**Crystals of space group Fm-3m that contain oxygen: density and volume per atom**

We consider 15 crystals of space group Fm-3m that contain oxygen. Their density and volume per atom were calculated with UPET 0.3.1 at the PET-OMat-S level and are listed below. Of the quantities listed, only the mean atomic mass is obtained from the formula rather than from the calculations.

| crystal | density (g/cm³) | mean atomic mass (u) | volume per atom (Å³) |
|---|---|---|---|
| Sc2AlFeO6 | 4.5 | 26.87 | 10.0 |
| Ca2TiMoO6 | 4.3 | 32.00 | 12.3 |
| KBaTi2O6 | 4.8 | 36.82 | 12.8 |
| Sr2MnCoO6 | 5.4 | 38.51 | 11.7 |
| Sr2CrMoO6 | 5.5 | 41.92 | 12.6 |
| Sr2AlSbO6 | 5.7 | 42.00 | 12.1 |
| Sr2NiMoO6 | 5.6 | 42.59 | 12.6 |
| SrEuTi2O6 | 5.9 | 43.13 | 12.2 |
| Sr2TiSnO6 | 5.6 | 43.78 | 13.1 |
| La2VMnO6 | 6.4 | 47.97 | 12.5 |
| La2TiCoO6 | 6.6 | 48.06 | 12.1 |
| La2CoSnO6 | 6.9 | 55.15 | 13.2 |
| Ba2CaWO6 | 6.4 | 59.46 | 15.5 |
| Ba2TaBiO6 | 7.7 | 76.06 | 16.4 |
| TaRuPb2O6 | 10.0 | 79.24 | 13.1 |

The volume per atom is largest for Ba2TaBiO6, at 16.4 Å³, and smallest for Sc2AlFeO6, at 10.0 Å³. In general, a higher mean atomic mass goes together with a larger volume per atom. Not every pair follows this pattern. For La2TiCoO6 the mean atomic mass is 48.06 u and for KBaTi2O6 it is 36.82 u, so La2TiCoO6 has the higher mean atomic mass, yet the volume per atom of La2TiCoO6, 12.1 Å³, is smaller than the 12.8 Å³ of KBaTi2O6. Averaged over the 3 crystals that contain barium, the volume per atom is 14.9 Å³. For the remaining crystals the mean is 12.3 Å³.